# Calculated lattice parameter c, elastic constant C33 and mean nearest-neighbour distance of crystals of space group P-6 that contain tin

All the values in the table below come from calculations, not measurements: MACE-MPA-0 in MACE was used to work out the lattice parameter c, elastic constant C33 and mean nearest-neighbour distance of 7 crystals of space group P-6 that contain tin. Calculations of this kind do not tell us whether all of these crystals can actually be made, and some exist only on paper.

| crystal | c (Å) | C33 (GPa) | mean nearest-neighbour distance (Å) |
|---|---|---|---|
| CaHgSnSe3 | 4.3815 | 25.2 | 2.763 |
| Hf3Sn3P5N3 | 3.6602 | 129.2 | 2.224 |
| Pd6SiGeSn | 3.5667 | 145.4 | 2.535 |
| Co6SiGeSn | 3.4941 | 182.4 | 2.316 |
| Ni6SiGeSn | 3.3517 | 142.7 | 2.334 |
| Ge3Sn3N8 | 3.2754 | 247.5 | 1.908 |
| Ge3Sn3P2N6 | 3.2344 | 176.1 | 1.982 |

As a rule, crystals with a larger lattice parameter c also have a larger mean nearest-neighbour distance, though there are exceptions. Compared with Ni6SiGeSn, Hf3Sn3P5N3 has the larger lattice parameter c (3.6602 Å against 3.3517 Å), yet its mean nearest-neighbour distance of 2.224 Å is smaller than the 2.334 Å of Ni6SiGeSn. The mean nearest-neighbour distance ranges from 1.908 Å for Ge3Sn3N8 up to 2.763 Å for CaHgSnSe3.